## Density of states near the Fermi level and Fermi velocity of crystals of space group Pmmm

For 8 crystals of space group Pmmm, the density of states near the Fermi level and Fermi velocity below were computed with LAK using VASP. All structures had been relaxed with PBE first. The column of mean atomic mass is taken from the formula alone.

| crystal | mean atomic mass (u) | DOS within 0.2 eV of the Fermi level (states/eV per atom) | mean Fermi velocity (×10⁵ m/s) |
|---|---|---|---|
| CuPt3 | 162.20 | 1.26 | 2.9 |
| TaRu2W | 141.73 | 1.02 | 4.3 |
| TiAlCoIr | 81.50 | 0.35 | 4.8 |
| CaCuTeO | 61.81 | 0.34 | 4.7 |
| TiAlCoCu | 49.33 | 0.70 | 3.4 |
| ZrTiSi2 | 48.82 | 0.45 | 4.9 |
| Ti2AlGa | 48.11 | 0.68 | 3.9 |
| ZrTiH2 | 35.28 | 0.45 | 3.4 |

Of all entries, ZrTiSi2 has the highest Fermi velocity, at 4.9 ×10⁵ m/s, while CuPt3 has the lowest, at 2.9 ×10⁵ m/s. Broadly, density of states near the Fermi level and Fermi velocity run opposite, so a higher density of states near the Fermi level usually means a lower Fermi velocity. Compare TaRu2W and ZrTiH2: the density of states near the Fermi level is 1.02 states/eV per atom against 0.45 states/eV per atom, so higher for TaRu2W, but the Fermi velocity of TaRu2W, 4.3 ×10⁵ m/s, is higher than the 3.4 ×10⁵ m/s of ZrTiH2. A further exception concerns ZrTiSi2 and CaCuTeO. Although the density of states near the Fermi level of ZrTiSi2 is higher (0.45 states/eV per atom against 0.34 states/eV per atom), its Fermi velocity is higher (4.9 ×10⁵ m/s against 4.7 ×10⁵ m/s).

Whether every crystal here can be made is not shown by such calculations, and some exist only on paper.